## The formation energy and longitudinal speed of sound of crystals that contain boron

For 15 crystals that contain boron, the formation energy and longitudinal speed of sound were calculated with MACE-MPA-0 in MACE. The values are collected in the following table. The mean atomic mass in the table is not a calculated result but follows directly from the chemical formula.

```
crystal      structure  formation energy (eV/atom)  longitudinal speed of sound (km/s)  mean atomic mass (u)
FeCoNi2B4           Cm                       −0.28                                7.43                 34.43
InBP2            P-4m2                        0.04                                5.06                 46.89
SnPbB2O6           R-3                       −2.14                                5.40                 44.35
Mn2SiB          Pmn2_1                       −0.28                                6.90                 37.19
Fe2BSb            P2_1                        0.17                                4.57                 61.06
Ta8B3C            P422                       −0.42                                5.30                124.34
Ga3InB2P6           C2                       −0.19                                5.74                 44.29
CoNiMo6B6         C2/m                       −0.51                                8.27                 54.16
TaBO4         I4_1/amd                       −2.85                                7.73                 42.63
ScBSO2              Cc                       −2.43                                7.49                 23.96
B6Sb5As             Cm                        0.33                                5.73                 62.38
InB3P4           P-43m                        0.05                                6.67                 33.89
InBSbN             R3m                        0.10                                3.89                 65.35
AlB2PN2           P3m1                       −0.61                               10.14                 17.93
BN         zinc blende                       −1.27                               14.88                 12.41
```

Of all entries, B6Sb5As shows the highest formation energy and TaBO4 the lowest, with values of 0.33 eV/atom and −2.85 eV/atom. In general, a higher formation energy goes with a lower longitudinal speed of sound, although the trend is not strict. The comparison of FeCoNi2B4 with SnPbB2O6 departs from the trend: the formation energy is −0.28 eV/atom for FeCoNi2B4 and −2.14 eV/atom for SnPbB2O6, but the longitudinal speed of sound is 7.43 km/s and 5.40 km/s, so FeCoNi2B4 has the higher value. InB3P4 and Ta8B3C form a further exception: the higher formation energy belongs to InB3P4 (0.05 eV/atom compared with −0.42 eV/atom), yet its longitudinal speed of sound is higher (6.67 km/s compared with 5.30 km/s). Splitting the table by whether the crystals contain oxygen gives a mean formation energy of −2.47 eV/atom for those 3 and −0.24 eV/atom for the rest.